Listed are 14 films that contain boron together with their electron affinity, ionisation energy and band gap. The numbers come from calculations with PBEsol, run in Quantum ESPRESSO. Be aware that the structures were not relaxed with the same method. The relaxation was done earlier with PBE.

```
crystal             crystal structure                    film  electron affinity (eV)  ionisation energy (eV)  band gap (eV)
BN(110)                   zinc blende                   6.4 Å                    4.43                     6.6          2.119
BP(110)                             –  10 Å, P at the surface                    5.17                     5.6          0.421
AlB2AsP2(11-20)                  P3m1                   7.0 Å                    4.70                     5.4          0.712
Al2BAs3(11-20)                   P3m1                   7.7 Å                    4.39                     5.2          0.809
B2AsN(010)                         Cm                   8.4 Å                    4.32                     5.1          0.811
Al5B5As8P2(11-20)                   –   9 Å, P at the surface                    4.65                     5.0          0.346
ScB2N3(110)                      C2/m                   7.6 Å                    2.85                     5.0          2.143
AlBAs2(11-20)                       –  9 Å, As at the surface                    4.56                     5.0          0.391
B2SbP(11-20)                     P3m1                   8.7 Å                    4.56                     4.9          0.347
AlBN2(11-20)                      R3m                   7.2 Å                    3.16                     4.9          1.742
B2PN(11-20)                       R3m                   8.7 Å                    4.69                     4.9          0.185
BSb(110)                  zinc blende                   7.5 Å                    4.61                     4.8          0.171
Al3B3SbN5(11-20)                    –  9 Å, Sb at the surface                    3.73                     4.8          1.046
Al5B5Sb2As8(11-20)                  –  9 Å, Sb at the surface                    4.40                     4.8          0.383
```

By and large, the band gap and the electron affinity move in opposite directions here: where the band gap is larger, the electron affinity is usually smaller. A case that breaks the pattern is BP(110). Its band gap of 0.421 eV is larger than the 0.171 eV of BSb(110), and yet its electron affinity, at 5.17 eV, is larger than the 4.61 eV of BSb(110). Averaged over the 6 crystals that contain nitrogen, the band gap is 1.341 eV, compared with 0.448 eV for the rest. At 2.143 eV, ScB2N3(110) tops the table in band gap, while BSb(110) sits at the bottom with 0.171 eV.